## Films that contain germanium: work function and density of states near the Fermi level

Calculated values (LDA, VASP 6.6.1) of the work function and density of states near the Fermi level are tabulated for 19 films that contain germanium. Prior to these calculations, all structures had been relaxed with PBEsol.

```json
[
  {"crystal": "Si2GeC(11-20)", "crystal structure": "P3m1", "film": "3.4 Å", "work function (eV)": 4.718, "DOS within 0.2 eV of the Fermi level (states/eV per atom)": 0.11},
  {"crystal": "LiPd2Ge(110)", "crystal structure": "Heusler", "film": "8.5 Å", "work function (eV)": 4.505, "DOS within 0.2 eV of the Fermi level (states/eV per atom)": 0.39},
  {"crystal": "PdPtGe2(010)", "crystal structure": "P2_1/m", "film": "7.3 Å", "work function (eV)": 4.931, "DOS within 0.2 eV of the Fermi level (states/eV per atom)": 0.39},
  {"crystal": "TiPt4Si2Ge(100)", "crystal structure": "–", "film": "7 Å, Ti at the surface", "work function (eV)": 4.561, "DOS within 0.2 eV of the Fermi level (states/eV per atom)": 0.43},
  {"crystal": "Pd2SiGe(100)", "crystal structure": "Pmn2_1", "film": "3.5 Å", "work function (eV)": 4.983, "DOS within 0.2 eV of the Fermi level (states/eV per atom)": 0.43},
  {"crystal": "IrGe(001)", "crystal structure": "–", "film": "9 Å, Ge at the surface", "work function (eV)": 4.850, "DOS within 0.2 eV of the Fermi level (states/eV per atom)": 0.44},
  {"crystal": "PtIrSiGe(010)", "crystal structure": "P2_1/m", "film": "7.2 Å", "work function (eV)": 5.049, "DOS within 0.2 eV of the Fermi level (states/eV per atom)": 0.47},
  {"crystal": "TiNiSiGe(100)", "crystal structure": "Pmn2_1", "film": "7.6 Å", "work function (eV)": 4.533, "DOS within 0.2 eV of the Fermi level (states/eV per atom)": 0.50},
  {"crystal": "NiPdSiGe(001)", "crystal structure": "P2_1/m", "film": "6.0 Å", "work function (eV)": 4.734, "DOS within 0.2 eV of the Fermi level (states/eV per atom)": 0.53},
  {"crystal": "NiPd2RuGe2(100)", "crystal structure": "P4/nmm", "film": "5.5 Å", "work function (eV)": 4.888, "DOS within 0.2 eV of the Fermi level (states/eV per atom)": 0.60},
  {"crystal": "Ni3Ge2(11-20)", "crystal structure": "P-6m2", "film": "7.7 Å", "work function (eV)": 5.116, "DOS within 0.2 eV of the Fermi level (states/eV per atom)": 0.60},
  {"crystal": "Mo5Ge2C3(11-20)", "crystal structure": "–", "film": "7 Å, Ge at the surface", "work function (eV)": 4.909, "DOS within 0.2 eV of the Fermi level (states/eV per atom)": 0.61},
  {"crystal": "Cu2GeSe4(101)", "crystal structure": "I-42m", "film": "14.3 Å", "work function (eV)": 5.614, "DOS within 0.2 eV of the Fermi level (states/eV per atom)": 0.66},
  {"crystal": "TiGe2(100)", "crystal structure": "Fddd", "film": "11.2 Å", "work function (eV)": 4.301, "DOS within 0.2 eV of the Fermi level (states/eV per atom)": 0.66},
  {"crystal": "LaNi2Ge2(100)", "crystal structure": "I4/mmm", "film": "6.2 Å", "work function (eV)": 4.033, "DOS within 0.2 eV of the Fermi level (states/eV per atom)": 0.72},
  {"crystal": "RuGe2(111)", "crystal structure": "fluorite", "film": "16.9 Å", "work function (eV)": 4.799, "DOS within 0.2 eV of the Fermi level (states/eV per atom)": 0.72},
  {"crystal": "TiNiGe2(100)", "crystal structure": "Pmn2_1", "film": "5.8 Å", "work function (eV)": 4.723, "DOS within 0.2 eV of the Fermi level (states/eV per atom)": 0.80},
  {"crystal": "TiSiGe(001)", "crystal structure": "C2/c", "film": "8.6 Å", "work function (eV)": 4.088, "DOS within 0.2 eV of the Fermi level (states/eV per atom)": 0.82},
  {"crystal": "AuRuGe2(100)", "crystal structure": "Pmn2_1", "film": "3.7 Å", "work function (eV)": 4.871, "DOS within 0.2 eV of the Fermi level (states/eV per atom)": 0.86}
]
```

Sorting by the work function gives no clear ordering of the density of states near the Fermi level.